**Calculated maximum zone-centre phonon frequency without LO shift and mean nearest-neighbour distance for crystals of space group P-4m2**

This table covers 12 crystals of space group P-4m2. For each crystal it gives maximum zone-centre phonon frequency without LO shift and mean nearest-neighbour distance. The values come from SevenNet-0 calculations run in SevenNet.

```
crystal      max. phonon at Γ, no LO shift (cm⁻¹)  mean nearest-neighbour distance (Å)
Th2SbPTe2                                     211                                 3.13
MgZnTe2                                       262                                 2.72
MgZnSe2                                       265                                 2.52
MgZnS2                                        313                                 2.40
Al3AuAs2Se2                                   334                                 2.49
RbGaCuN2                                      400                                 2.22
ZnCuO2                                        451                                 1.99
MgZnO2                                        514                                 2.00
GaInN2                                        589                                 2.04
NbBiO4                                        598                                 2.15
LaNbO4                                        631                                 2.21
YNbO4                                         633                                 2.15
```

The highest maximum zone-centre phonon frequency without LO shift in the table is that of YNbO4, 633 cm⁻¹. The lowest is that of Th2SbPTe2, 211 cm⁻¹. Crystals with a larger mean nearest-neighbour distance mostly have a lower maximum zone-centre phonon frequency without LO shift.

LaNbO4 and ZnCuO2 are an example of an exception. Although the mean nearest-neighbour distance of LaNbO4 is larger, at 2.21 Å against 1.99 Å, its maximum zone-centre phonon frequency without LO shift is higher, at 631 cm⁻¹ against 451 cm⁻¹. The 3 crystals that contain niobium have a mean maximum zone-centre phonon frequency without LO shift of 621 cm⁻¹. The other crystals have a mean maximum zone-centre phonon frequency without LO shift of 371 cm⁻¹. Compare RbGaCuN2 with LaNbO4. Their mean nearest-neighbour distance values, 2.22 Å and 2.21 Å, are nearly the same. Their maximum zone-centre phonon frequency without LO shift values, 400 cm⁻¹ and 631 cm⁻¹, are clearly different.